# Table of calculated electronic permittivity, minimum direct gap and Young's modulus for crystals of three elements

We calculated the electronic permittivity, minimum direct gap and Young's modulus of 8 crystals of three elements using PBEsol as implemented in VASP, and the results are collected in the following table. The column of mean atomic masses is derived from the formulas and is not a result of the calculations.

```
crystal,structure,mean atomic mass (u),electronic relative permittivity,minimum direct gap (eV),Young's modulus (GPa)
Rb3TaO8,I-42m,47,2.79,3.34,38.2
CsRbI2,P-3m1,118,2.88,3.78,11.5
CdCN2,I-42d,38,3.48,2.86,33.2
Ca3AsF3,Pm-3m,36,3.69,2.19,79.5
KTaO3,Cmmm,54,4.88,2.75,166.4
YAuO2,R-3m,79,5.70,2.56,79.4
MgZnSe2,Pmc2_1,62,5.85,1.81,52.0
Ge5SnN8,I-4,42,6.14,1.43,216.4
```

Of all entries, Ge5SnN8 shows the highest Young's modulus, 216.4 GPa, and CsRbI2 the lowest, 11.5 GPa. In general, a larger minimum direct gap goes along with a lower Young's modulus in this set. This trend does not hold for every pair, however. Of KTaO3 and MgZnSe2, KTaO3 has the larger minimum direct gap (2.75 eV against 1.81 eV), yet its Young's modulus (166.4 GPa) is higher than that of MgZnSe2 (52.0 GPa).